### Calculated band gap and effective electron mass of crystals that contain carbon

Here we collect calculated values of the band gap and effective electron mass for 10 crystals that contain carbon. Every value comes from PW91 calculations run in SIESTA. Before these calculations, the structures were relaxed using PBEsol, which is not the method used for the values here.

```json
[
  {"crystal": "Na4Zn4SiSe2C (I4mm)", "band gap (eV)": 0.886, "electron mass (mₑ)": 0.885},
  {"crystal": "ZrSi4C5 (R3m)", "band gap (eV)": 0.983, "electron mass (mₑ)": 0.744},
  {"crystal": "VGaC2 (P6_3mc)", "band gap (eV)": 0.381, "electron mass (mₑ)": 0.637},
  {"crystal": "Si3PbC4 (Cm)", "band gap (eV)": 1.535, "electron mass (mₑ)": 0.462},
  {"crystal": "SiSn2CO8 (P3m1)", "band gap (eV)": 1.130, "electron mass (mₑ)": 0.415},
  {"crystal": "Si4GeC5 (R3m)", "band gap (eV)": 1.953, "electron mass (mₑ)": 0.379},
  {"crystal": "Si3SnC4 (Cm)", "band gap (eV)": 2.029, "electron mass (mₑ)": 0.368},
  {"crystal": "Si3GeC4 (Cm)", "band gap (eV)": 2.340, "electron mass (mₑ)": 0.363},
  {"crystal": "SiSnC2 (P3m1)", "band gap (eV)": 0.726, "electron mass (mₑ)": 0.317},
  {"crystal": "Na2Zn2SeC (P4mm)", "band gap (eV)": 0.554, "electron mass (mₑ)": 0.118}
]
```

The band gap and the effective electron mass show no obvious connection across these crystals. The largest effective electron mass in the table belongs to Na4Zn4SiSe2C, at 0.885 mₑ, and the smallest to Na2Zn2SeC, at 0.118 mₑ.